Below, the density, minimum direct gap, effective hole mass and volume per atom are listed for 13 crystals of space group P3m1. These values were obtained from calculations with LDA in ABINIT.

| crystal | density (g/cm³) | minimum direct gap (eV) | hole mass (mₑ) | volume per atom (Å³) |
|---|---|---|---|---|
| InAlSb2 | 5.2 | 0.47 | 0.093 | 30.831 |
| Mg3ZnSe4 | 3.9 | 1.86 | 0.411 | 24.352 |
| MgZnSe2 | 4.4 | 1.57 | 0.325 | 23.412 |
| AlInP2 | 3.8 | 1.58 | 0.297 | 22.218 |
| Mg3ZnS4 | 2.6 | 2.64 | 0.581 | 21.028 |
| MgBeSe2 | 3.8 | 2.62 | 0.523 | 20.667 |
| Zn2HgS3 | 5.8 | 0.64 | 0.270 | 20.386 |
| Be2HgS3 | 5.2 | 1.11 | 0.517 | 16.871 |
| B3Sb2As | 6.1 | 1.19 | 0.223 | 16.049 |
| Mg3ZnO4 | 3.7 | 2.23 | 1.014 | 11.451 |
| YScGaN3 | 6.0 | 1.66 | 0.650 | 11.285 |
| GaAlN2 | 4.9 | 3.15 | 0.722 | 10.605 |
| AlBN2 | 3.4 | 5.45 | 0.882 | 7.983 |

The effective hole mass is largest for Mg3ZnO4 (1.014 mₑ) and smallest for InAlSb2 (0.093 mₑ). Where the effective hole mass is larger, the minimum direct gap is mostly larger too.

This does not hold for Be2HgS3 and AlInP2. The effective hole mass of Be2HgS3 is larger (0.517 mₑ against 0.297 mₑ), but its minimum direct gap is smaller, at 1.11 eV against 1.58 eV. A mean effective hole mass of 0.751 mₑ is found for the 3 crystals that contain nitrogen, compared with 0.425 mₑ for the rest. When one element is exchanged for heavier members of the same group, as in Mg3ZnO4 1.014 mₑ, Mg3ZnS4 0.581 mₑ, Mg3ZnSe4 0.411 mₑ, the effective hole mass falls at each step.

It should be borne in mind that LDA usually gives slightly smaller volumes than measured, and therefore slightly high densities.